**Results for crystals of space group P4/nmm that contain arsenic: density, lattice parameter a and minimum direct gap**

The table lists the density, lattice parameter a and minimum direct gap of 7 crystals of space group P4/nmm that contain arsenic, calculated with r2SCAN in GPAW 26.7.0. Unlike the other columns, the mean atomic mass requires no calculation, only the formula.

```json
[
  {"crystal": "LiBeAs", "density (g/cm³)": 3.453, "a (Å)": 3.7497, "minimum direct gap (eV)": 1.8, "mean atomic mass (u)": 30.3},
  {"crystal": "KMgAs", "density (g/cm³)": 2.865, "a (Å)": 4.5500, "minimum direct gap (eV)": 1.8, "mean atomic mass (u)": 46.1},
  {"crystal": "NaZnAs", "density (g/cm³)": 4.479, "a (Å)": 4.1428, "minimum direct gap (eV)": 0.9, "mean atomic mass (u)": 54.4},
  {"crystal": "KMnAs", "density (g/cm³)": 3.783, "a (Å)": 4.3502, "minimum direct gap (eV)": 1.2, "mean atomic mass (u)": 56.3},
  {"crystal": "BaMgAsF", "density (g/cm³)": 4.527, "a (Å)": 4.4006, "minimum direct gap (eV)": 1.9, "mean atomic mass (u)": 63.9},
  {"crystal": "BaZnAsF", "density (g/cm³)": 5.697, "a (Å)": 4.2401, "minimum direct gap (eV)": 0.6, "mean atomic mass (u)": 74.2},
  {"crystal": "BaCdAsF", "density (g/cm³)": 6.036, "a (Å)": 4.4247, "minimum direct gap (eV)": 1.3, "mean atomic mass (u)": 85.9}
]
```

At the two ends of the range in density stand BaCdAsF, with 6.036 g/cm³, and KMgAs, with 2.865 g/cm³. A higher density generally goes with a higher mean atomic mass. Compare LiBeAs and KMgAs. The density is higher for LiBeAs (3.453 g/cm³) than for KMgAs (2.865 g/cm³), while the mean atomic mass is lower for LiBeAs (30.3 u) than for KMgAs (46.1 u). The lower density of KMgAs follows from the room its atoms occupy, 26.72 Å³ per atom against 14.57 Å³ for LiBeAs. This outweighs their greater mass, since density is mean atomic mass divided by volume per atom. The 3 crystals that contain fluorine have a mean density of 5.420 g/cm³, against 3.645 g/cm³ for the others.